# Calculated formation energy, mean nearest-neighbour distance and density of crystals that contain carbon

We consider here 19 crystals that contain carbon, whose formation energy, mean nearest-neighbour distance and density were computed with rVV10 in the unnamed plane-wave code and are listed in the table that follows. The mean atomic mass depends only on the formula and is therefore not a calculated quantity.

| crystal | structure | mean atomic mass (u) | formation energy (eV/atom) | mean nearest-neighbour distance (Å) | density (g/cm³) |
|---|---|---|---|---|---|
| CO2 | R-3c | 14.67 | -1.4383 | 1.17 | 1.7 |
| H2C7O6 | P-1 | 12.14 | -0.2686 | 1.28 | 2.0 |
| H6C8O | P2_1 | 7.88 | -0.1657 | 1.18 | 1.4 |
| C5Cl4 | P2_1/c | 22.43 | -0.1152 | 1.55 | 2.1 |
| CdH6C2 | P2_1/c | 15.83 | -0.0530 | 1.22 | 2.5 |
| Si3SnPbC3 | P3m1 | 55.77 | 0.0103 | 2.08 | 5.9 |
| H6C13S4 | P-1 | 12.63 | 0.0370 | 1.29 | 1.7 |
| H2SeC6S2Cl2 | P-1 | 22.16 | 0.0680 | 1.45 | 2.3 |
| Si2GeC2 | R3m | 30.56 | 0.0813 | 1.91 | 3.7 |
| Sb2H2C9S2Cl2 | P-1 | 28.74 | 0.1590 | 1.49 | 2.8 |
| SiSn3C2 | P3m1 | 68.04 | 0.4345 | 2.16 | 5.7 |
| SiC | P3m1 | 20.05 | 0.5204 | 1.80 | 2.9 |
| NbSiSnC | P3m1 | 62.93 | 0.5366 | 2.25 | 6.1 |
| Se2C | Pa-3 | 56.65 | 0.6710 | 1.71 | 3.3 |
| Se2C | P4_2/mnm | 56.65 | 0.6876 | 1.71 | 3.2 |
| Se2C | rutile | 56.65 | 0.6876 | 1.71 | 3.2 |
| GeSn6C5 | P3m1 | 70.41 | 0.7569 | 2.26 | 6.3 |
| GeSn5C4 | P3m1 | 71.42 | 0.7590 | 2.27 | 6.2 |
| Se2C | CdI2 type | 56.65 | 1.3982 | 2.30 | 5.4 |

In most cases, the crystal with the higher mean atomic mass of a given pair is also the one with the higher formation energy. The tendency does not hold for Si3SnPbC3 and SiC. Although the mean atomic mass of Si3SnPbC3 is higher (55.77 u as against 20.05 u), its formation energy of 0.0103 eV/atom is lower than the 0.5204 eV/atom of SiC.

Si3SnPbC3 and Se2C (CdI2 type) have almost the same mean atomic mass (55.77 u and 56.65 u), but clearly different formation energies: 0.0103 eV/atom and 1.3982 eV/atom. If one separates the 3 crystals that contain oxygen from the others, the mean formation energy is -0.6242 eV/atom in the first group and 0.4149 eV/atom in the second. It should be borne in mind that such calculations say nothing about whether every one of these crystals can be synthesised. Some are purely hypothetical.